Volume per atom, maximum zone-centre phonon frequency without LO shift, lattice parameter c and density calculated for crystals of space group P2/m

Here we turn to 10 crystals of space group P2/m, whose volume per atom, maximum zone-centre phonon frequency without LO shift, lattice parameter c and density were calculated with LDA. All calculations were made in the unnamed plane-wave code, and the table below sets out the results.

| crystal | volume per atom (Å³) | max. phonon at Γ, no LO shift (cm⁻¹) | c (Å) | density (g/cm³) |
|---|---|---|---|---|
| Al5Ag | 15.852 | 316 | 6.803 | 4.2 |
| CoNi2RuSi8 | 12.995 | 421 | 6.639 | 5.3 |
| FeRuS4 | 13.770 | 492 | 5.441 | 5.7 |
| MnRhP4 | 13.224 | 471 | 5.712 | 5.9 |
| NbPtSe2S2 | 19.908 | 318 | 6.091 | 7.1 |
| FeRuSe4 | 16.599 | 317 | 5.779 | 7.9 |
| LiAg2 | 15.004 | 380 | 6.839 | 8.2 |
| CoPdTe4 | 22.262 | 251 | 6.779 | 8.4 |
| FeRuTe4 | 21.040 | 280 | 6.235 | 8.8 |
| GePb3 | 26.939 | 162 | 6.866 | 10.7 |

Crystals with a higher maximum zone-centre phonon frequency without LO shift tend to have a smaller volume per atom, though the rule is not without exceptions. The tendency does not hold for FeRuS4 and CoNi2RuSi8. Here the crystal with the higher maximum zone-centre phonon frequency without LO shift, FeRuS4 (492 cm⁻¹ against 421 cm⁻¹), has the larger volume per atom: 13.770 Å³ against 12.995 Å³. The highest maximum zone-centre phonon frequency without LO shift in the table belongs to FeRuS4 (492 cm⁻¹), the lowest to GePb3 (162 cm⁻¹).